Listed are 14 films with (100) faces with their mean nearest-neighbour distance and density of states near the Fermi level, as calculated with PBEsol in VASP 6.6.1.

```json
[
  {"crystal": "ScTaAl2(100)", "crystal structure": "Pmn2_1", "film": "7.6 Å", "mean nearest-neighbour distance (Å)": 2.7331, "DOS within 0.2 eV of the Fermi level (states/eV per atom)": 0.85},
  {"crystal": "CeIr2Si2(100)", "crystal structure": "I4/mmm", "film": "4.1 Å", "mean nearest-neighbour distance (Å)": 2.4224, "DOS within 0.2 eV of the Fermi level (states/eV per atom)": 1.58},
  {"crystal": "CoNiIrSi6(100)", "crystal structure": "I4mm", "film": "5.7 Å", "mean nearest-neighbour distance (Å)": 2.2947, "DOS within 0.2 eV of the Fermi level (states/eV per atom)": 0.39},
  {"crystal": "WMoSi4(100)", "crystal structure": "–", "film": "8 Å, Si at the surface", "mean nearest-neighbour distance (Å)": 2.5328, "DOS within 0.2 eV of the Fermi level (states/eV per atom)": 0.56},
  {"crystal": "IrW(100)", "crystal structure": "–", "film": "11 Å, Ir at the surface", "mean nearest-neighbour distance (Å)": 2.6569, "DOS within 0.2 eV of the Fermi level (states/eV per atom)": 0.71},
  {"crystal": "TiCoSi(100)", "crystal structure": "Pnma", "film": "12.1 Å", "mean nearest-neighbour distance (Å)": 2.3274, "DOS within 0.2 eV of the Fermi level (states/eV per atom)": 0.92},
  {"crystal": "NiSi(100)", "crystal structure": "–", "film": "10 Å, Si at the surface", "mean nearest-neighbour distance (Å)": 2.2638, "DOS within 0.2 eV of the Fermi level (states/eV per atom)": 0.43},
  {"crystal": "CsZr2As2(100)", "crystal structure": "I4/mmm", "film": "6.8 Å", "mean nearest-neighbour distance (Å)": 2.8567, "DOS within 0.2 eV of the Fermi level (states/eV per atom)": 0.67},
  {"crystal": "VNi2(100)", "crystal structure": "Immm", "film": "6.2 Å", "mean nearest-neighbour distance (Å)": 2.3881, "DOS within 0.2 eV of the Fermi level (states/eV per atom)": 1.17},
  {"crystal": "Zr4CuAg(100)", "crystal structure": "C2/m", "film": "17.1 Å", "mean nearest-neighbour distance (Å)": 2.8438, "DOS within 0.2 eV of the Fermi level (states/eV per atom)": 1.07},
  {"crystal": "WP(100)", "crystal structure": "I4_1md", "film": "8.0 Å", "mean nearest-neighbour distance (Å)": 2.3891, "DOS within 0.2 eV of the Fermi level (states/eV per atom)": 0.51},
  {"crystal": "TiPt(100)", "crystal structure": "Pmma", "film": "11.4 Å", "mean nearest-neighbour distance (Å)": 2.6466, "DOS within 0.2 eV of the Fermi level (states/eV per atom)": 1.00},
  {"crystal": "SrAl4(100)", "crystal structure": "–", "film": "11 Å, Al at the surface", "mean nearest-neighbour distance (Å)": 2.7820, "DOS within 0.2 eV of the Fermi level (states/eV per atom)": 0.39},
  {"crystal": "Al2Sn(100)", "crystal structure": "–", "film": "9 Å, Al at the surface", "mean nearest-neighbour distance (Å)": 2.9057, "DOS within 0.2 eV of the Fermi level (states/eV per atom)": 0.51}
]
```

The mean nearest-neighbour distance of VNi2(100) (2.3881 Å) is close to that of WP(100) (2.3891 Å), while the density of states near the Fermi level is 1.17 states/eV per atom and 0.51 states/eV per atom respectively. Across the table, density of states near the Fermi level does not follow mean nearest-neighbour distance in any evident way.